This table lists 11 zirconium vacancies together with their outward shift of the neighbours, defect formation energy, maximum shift of a host atom and density of states near the Fermi level, each computed with r2SCAN as implemented in the unnamed code.

| crystal | crystal structure | defect | mean outward shift of neighbours (Å) | defect formation energy (eV) | max. shift of a host atom (Å) | DOS within 0.4 eV of the Fermi level (states/eV per atom) |
|---|---|---|---|---|---|---|
| ZrTaCu | I4mm | Zr vacancy, cell of 26 atoms | −0.1 | 2.10 | 0.21 | 0.852 |
| Zr6ZnSb2 | P-62m | Zr vacancy (11-fold site), cell of 26 atoms | 0.0 | 3.19 | 0.15 | 0.823 |
| Zr3C2 | R-3c | Zr vacancy, cell of 29 atoms | 0.2 | 3.78 | 0.23 | 0.565 |
| Zr3CN | R3c | Zr vacancy, cell of 29 atoms | 0.2 | 4.30 | 0.27 | 0.550 |
| Zr2PtIr3Si4 | P-4m2 | Zr vacancy, cell of 29 atoms | 0.0 | 3.64 | 0.15 | 0.400 |
| Zr5Sn2C3 | R-3m | Zr vacancy (site 3 of 3), cell of 29 atoms | 0.2 | 4.97 | 0.17 | 0.316 |
| ZrHfC2 | R-3m | Zr vacancy, cell of 27 atoms | 0.1 | 9.60 | 0.12 | 0.290 |
| ZrTi2C3 | P-3m1 | Zr vacancy, cell of 23 atoms | 0.1 | 8.97 | 0.08 | 0.279 |
| Zr2Ta5C7 | C2/m | Zr vacancy, cell of 27 atoms | 0.0 | 5.27 | 0.15 | 0.223 |
| Zr2CN | P4/mmm | Zr vacancy (next to 4 C and 2 N), cell of 31 atoms | 0.1 | 6.35 | 0.12 | 0.211 |
| Zr3Ta2C5 | R-3m | Zr vacancy (site 2 of 2), cell of 29 atoms | 0.1 | 6.40 | 0.08 | 0.180 |

In broad terms, the maximum shift of a host atom tends to be larger where the density of states near the Fermi level is higher. The Zr vacancy in ZrTaCu and the Zr vacancy in Zr3CN run counter to this tendency. The density of states near the Fermi level of the Zr vacancy in ZrTaCu (0.852 states/eV per atom) exceeds that of the Zr vacancy in Zr3CN (0.550 states/eV per atom), whereas the maximum shift of a host atom of the Zr vacancy in ZrTaCu (0.21 Å) is smaller than that of the Zr vacancy in Zr3CN (0.27 Å). Only neutral defects are considered, and their energies correspond to atoms being exchanged with the pure elements.